In VASP, with HSE06, the band gap, surface energy and electron affinity were calculated for 7 films that contain cadmium, and the table reports the results.

```
crystal             crystal structure    film  band gap (eV)  surface energy (J/m²)  electron affinity (eV)
ZnCd4Te4Se(100)                 I-4m2   9.0 Å            2.1                  0.242                   3.675
Zn2Cd3Te3S2(11-20)                R3m   8.5 Å            2.4                  0.150                   3.593
CdCN2(11-20)                     R-3m  15.9 Å            3.3                  0.453                   2.212
Mg2CdSe3(010)                      Cc   6.3 Å            3.2                  0.435                   3.352
CdSiN2(010)                    Pna2_1  16.7 Å            2.7                  1.837                   3.484
Mg2ZnCd2S5(100)                  Imm2   8.0 Å            3.3                  0.480                   3.451
Zn4CdTe4Se(100)                  Imm2   8.6 Å            2.5                  0.270                   3.337
```

- At 1.837 J/m², the surface energy of CdSiN2(010) is the highest in the set. That of Zn2Cd3Te3S2(11-20), 0.150 J/m², is the lowest.
- Crystals with a larger band gap mostly have a higher surface energy as well.
- The tendency does not hold for CdCN2(11-20) and CdSiN2(010). Of the two, CdCN2(11-20) has the larger band gap (3.3 eV against 2.7 eV), while its surface energy is lower: 0.453 J/m² against 1.837 J/m².
- The 4 crystals that contain zinc have a mean surface energy of 0.285 J/m², the others one of 0.908 J/m².